**Calculated work function and density of states near the Fermi level of films that contain aluminium**

This table brings together 9 films that contain aluminium and reports their work function and density of states near the Fermi level, which we compute with rev-vdW-DF2 in VASP. The crystal structures rest on a relaxation with PBE, carried out before the present calculations.

| crystal | crystal structure | film | work function (eV) | DOS within 0.2 eV of the Fermi level (states/eV per atom) |
|---|---|---|---|---|
| Al2CoRu(110) | Heusler | 10.4 Å | 4.94 | 0.7 |
| Al2GaNi3(11-20) | – | 8 Å, Ga at the surface | 4.67 | 0.6 |
| Al2Ni3Sn(11-20) | – | 8 Å, Sn at the surface | 4.66 | 0.7 |
| AlNi(11-20) | – | 8 Å, Al at the surface | 4.50 | 0.6 |
| Al2InNi3(11-20) | – | 8 Å, In at the surface | 4.43 | 0.7 |
| Al2Ga(001) | Immm | 17.4 Å | 4.35 | 0.5 |
| Zn2Al5(001) | C2/m | 8.3 Å | 4.31 | 0.4 |
| Al3Ga(010) | C2/m | 14.6 Å | 4.31 | 0.4 |
| AlNi3Si2(001) | – | 8 Å, Al at the surface | 4.20 | 0.4 |

On the whole, the density of states near the Fermi level grows with the work function: where the work function is larger, the density of states near the Fermi level is mostly higher too. Al2GaNi3(11-20) and Al2InNi3(11-20) run against this trend: Al2GaNi3(11-20) has the larger work function (4.67 eV against 4.43 eV), yet its density of states near the Fermi level is lower, 0.6 states/eV per atom against 0.7 states/eV per atom. Of all entries, Al2CoRu(110) shows the largest work function (4.94 eV), while AlNi3Si2(001) shows the smallest (4.20 eV).